Lattice parameter a, minimum optical phonon frequency, minimum direct gap and refractive index of crystals of the ReO3 type that contain fluorine, a worked exercise

For this exercise we take 6 crystals of the ReO3 type that contain fluorine and tabulate their lattice parameter a, minimum optical phonon frequency, minimum direct gap and refractive index. Every value was calculated with PBE, using VASP.

| crystal | a (Å) | min. optical phonon at Γ (cm⁻¹) | minimum direct gap (eV) | long-wavelength refractive index |
|---|---|---|---|---|
| ScF3 | 4.070 | 130.6 | 6.603 | 1.5 |
| InF3 | 4.193 | 103.1 | 4.061 | 1.5 |
| LaF3 | 4.684 | 74.8 | 6.924 | 1.4 |
| LuF3 | 4.249 | 110.4 | 7.620 | 1.4 |
| YF3 | 4.376 | 96.5 | 7.598 | 1.4 |
| AlF3 | 3.640 | 212.7 | 8.236 | 1.4 |

- Crystals with a higher minimum optical phonon frequency tend, on the whole, to have a smaller lattice parameter a.
- Compare LuF3 with InF3. The minimum optical phonon frequency of LuF3 is higher (110.4 cm⁻¹ against 103.1 cm⁻¹), while its lattice parameter a is larger (4.249 Å against 4.193 Å).
- The lattice parameter a is largest for LaF3 (4.684 Å) and smallest for AlF3 (3.640 Å).